**The change in volume per atom and distance to the site's neighbours of point defects in crystals that contain selenium**

This table holds calculated change in volume per atom and distance to the site's neighbours for 7 point defects in crystals that contain selenium. The method was r2SCAN+D3(BJ), run in the unnamed code.

```
crystal      crystal structure                      defect  change in volume (%)  mean distance to neighbours (Å)
MoSe2                 P6_3/mmc  Sn-doped, cell of 24 atoms                 3.955                             2.66
Ga3InTeSe3                P3m1                    16.7% Bi                 2.358                             2.79
HfSe2                CdI2 type  Sb-doped, cell of 27 atoms                 0.897                             2.74
InSe                       R3m  Mn-doped, cell of 28 atoms                -1.181                             2.56
PtSe2                CdI2 type                    5.56% Mg                -1.526                             2.64
GaIn3Te2Se2               P3m1                    16.7% Si                -2.283                             2.57
Se                      P3_121                    5.56% Al                -7.400                             2.49
```

Sn-doped MoSe2 has the largest change in volume per atom in the table, at 3.955 %. Se with 5.56% Al has the smallest, at -7.400 %. Crystals with a larger change in volume per atom mostly have a larger distance to the site's neighbours as well. Check Sn-doped MoSe2 and Ga3InTeSe3 with 16.7% Bi for yourself. Sn-doped MoSe2 has the larger change in volume per atom (3.955 %, against 2.358 % for Ga3InTeSe3 with 16.7% Bi), yet its distance to the site's neighbours (2.66 Å) is smaller than that of Ga3InTeSe3 with 16.7% Bi (2.79 Å).